# Table of density of states near the Fermi level and mean nearest-neighbour distance for crystals of space group Pm

These are calculated values, not measured ones: density of states near the Fermi level and mean nearest-neighbour distance for 6 crystals of space group Pm, computed with vdW-DF-C09 using SIESTA. The mean atomic mass column needs no calculation, since it is fixed by the formula.

\begin{tabular}{lrrr}
\hline
crystal & DOS within 0.2 eV of the Fermi level (states/eV per atom) & mean nearest-neighbour distance (Å) & mean atomic mass (u) \\
\hline
Co2NiPd3Si3 & 0.7 & 2.311 & 64.5 \\
NiPd3Ru2Si3 & 0.6 & 2.363 & 73.8 \\
NiPtIr2Si4 & 0.2 & 2.387 & 93.8 \\
CoPtIr2Si4 & 0.2 & 2.370 & 93.8 \\
CoNiPt2Ge4 & 0.4 & 2.396 & 99.8 \\
InAg7AuPb & 0.3 & 2.849 & 127.4 \\
\hline
\end{tabular}

There is a tendency for the mean atomic mass to be higher where the mean nearest-neighbour distance is larger. Co2NiPd3Si3 sits at the low end with a mean nearest-neighbour distance of 2.311 Å, and InAg7AuPb at the high end with 2.849 Å.

Keep in mind that these calculations say nothing about whether each crystal can be made. Some of them exist only on paper.